The table below lists the elastic constant C33, density of states near the Fermi level and Fermi velocity of 6 crystals of two elements. All values were calculated with vdW-DF-cx in SIESTA.

| crystal | structure | C33 (GPa) | DOS within 0.2 eV of the Fermi level (states/eV per atom) | mean Fermi velocity (×10⁵ m/s) |
|---|---|---|---|---|
| HfTe2 | CdI2 type | 49 | 0.3 | 4.52 |
| GeSe2 | CdI2 type | 35 | 0.3 | 3.60 |
| PtTe2 | CdI2 type | 59 | 0.4 | 5.91 |
| NbS2 | CdI2 type | 60 | 0.6 | 4.73 |
| SnTe2 | R-3m | 78 | 0.7 | 5.36 |
| YI | P-3m1 | 45 | 1.4 | 2.09 |

The elastic constant C33 mostly follows the Fermi velocity, so that a higher Fermi velocity tends to come with a higher elastic constant C33. YI and GeSe2 are one counterexample. The Fermi velocity of GeSe2 (3.60 ×10⁵ m/s) is higher than that of YI (2.09 ×10⁵ m/s), but the elastic constant C33 of GeSe2 (35 GPa) is lower than that of YI (45 GPa). If only the 3 crystals that contain tellurium are considered, the mean elastic constant C33 is 62 GPa. The remaining crystals give a mean of 47 GPa.